The following 15 point defects in crystals that contain nitrogen were calculated with r2SCAN in VASP. The table gives their maximum gap near the Fermi level, maximum shift of a host atom and outward shift of the neighbours.

```
crystal     crystal structure                                               defect  max. gap near the Fermi level (eV)  max. shift of a host atom (Å)  mean outward shift of neighbours (Å)
Si2GeN4                    Pm            N vacancy (site 2 of 8), cell of 27 atoms                                1.00                          0.406                                 -0.09
Al2InN3                Cmc2_1           Al vacancy (site 1 of 2), cell of 23 atoms                                0.55                          0.269                                  0.24
Zr3Sn3N8                 R-3m           Zr vacancy (6-fold site), cell of 27 atoms                                1.81                          0.132                                  0.13
SiGeN2O                    Cc                  Si-on-Ge antisite, cell of 30 atoms                                4.49                          0.182                                 -0.10
B6PN5                      R3                    B-on-P antisite, cell of 48 atoms                                2.92                          0.107                                 -0.09
Al3Ga2InN6                 Cm           Ga vacancy (site 1 of 2), cell of 23 atoms                                0.80                          0.282                                  0.23
ScInN2                   P2/m    Sc-on-In antisite (site 1 of 2), cell of 24 atoms                                1.92                          0.077                                 -0.04
SrMg2N2                  P4mm                         Sr vacancy, cell of 29 atoms                                1.19                          1.793                                 -0.15
AlIn2N3                  P3m1           In vacancy (site 2 of 4), cell of 35 atoms                                0.22                          0.168                                  0.15
MgGeN2                    R3m  N vacancy (next to 3 Ge and 1 Mg), cell of 27 atoms                                0.88                          0.054                                  0.00
Sc3InN4                 Pm-3m           N vacancy (next to 6 Sc), cell of 31 atoms                                0.51                          0.081                                  0.08
Al5GaN6                  P3m1            N vacancy (site 2 of 6), cell of 47 atoms                                2.83                          0.091                                 -0.04
Al2GaN3                    Cm            N vacancy (site 3 of 6), cell of 35 atoms                                2.17                          0.092                                 -0.03
Al2Ga2InN5                R3m           N vacancy (next to 4 Al), cell of 29 atoms                                1.59                          0.108                                  0.07
YSc2AlN4                 P2/m                         Al vacancy, cell of 31 atoms                                0.98                          0.259                                  0.24
```

The data give no clear connection between maximum gap near the Fermi level and maximum shift of a host atom. At 1.793 Å, the maximum shift of a host atom of the Sr vacancy in SrMg2N2 is the largest in the set. The maximum shift of a host atom of the N vacancy in MgGeN2, 0.054 Å, is the smallest.